## Volume per atom and formation energy in crystals of space group R32

For 8 crystals of space group R32, volume per atom and formation energy were calculated with PBEsol, using VASP 6.6.1. The table gives the results.

```
crystal    volume per atom (Å³)  formation energy (eV/atom)
Zn5Be                      13.1                      0.0856
Pb5As                      28.0                      0.0735
ZnAu5                      16.5                     -0.0801
Hf2TiN3                    11.0                     -1.5762
Li3GaO3                    13.5                     -1.6944
CaZrCo2O6                   9.6                     -2.1364
Al2GaInO6                   9.9                     -2.3976
YAl2InO6                   10.0                     -2.8739
```

The volume per atom ranges from 9.6 Å³ for CaZrCo2O6 to 28.0 Å³ for Pb5As. Mostly, the formation energy is higher in crystals whose volume per atom is larger. The tendency does not always hold. For ZnAu5, the volume per atom is larger than for Zn5Be (16.5 Å³ against 13.1 Å³), and still its formation energy is lower (-0.0801 eV/atom against 0.0856 eV/atom). The same break shows for YAl2InO6 against CaZrCo2O6. With the larger volume per atom, 10.0 Å³ against 9.6 Å³, YAl2InO6 still has a formation energy that is lower, -2.8739 eV/atom against -2.1364 eV/atom. Averaged over the 4 crystals that contain oxygen, the volume per atom comes to 10.8 Å³. Over the others it comes to 17.1 Å³. Calculations of this kind do not show whether all these crystals can be made. Some exist only on paper.